The workflow computed surface energy, mean nearest-neighbour distance and band gap for 7 films that contain sulfur. It used PBEsol as the method and GPAW as the program. The results are collected in the following table.

```
crystal       crystal structure    film  surface energy (J/m²)  mean nearest-neighbour distance (Å)  band gap (eV)
BaSeS3(001)              P2_1/m  13.6 Å                    0.2                               2.4027            1.0
BaZnSO(100)                Cmcm   9.8 Å                    0.8                               2.2138            2.0
Al2CS(11-20)                R3m   8.5 Å                    1.2                               1.9605            0.0
Cu2GeS3(010)                 Cc   5.6 Å                    0.5                               2.2290            0.0
Pb2TeS(110)              P4/mmm  12.6 Å                    0.1                               2.8817            0.5
Cu2SnS3(010)                 Cc   5.7 Å                    0.5                               2.2762            0.0
GaCuSeS(010)                 Cc   3.8 Å                    0.4                               2.2551            2.0
```

The surface energy ranges from 0.1 J/m² for Pb2TeS(110) to 1.2 J/m² for Al2CS(11-20). The surface energy and the mean nearest-neighbour distance mostly move in opposite directions. Where the surface energy is higher, the mean nearest-neighbour distance is usually smaller. Cu2SnS3(010) and GaCuSeS(010) are an example of an exception. Although the surface energy of Cu2SnS3(010) is higher, at 0.5 J/m² against 0.4 J/m², its mean nearest-neighbour distance is larger, at 2.2762 Å against 2.2551 Å.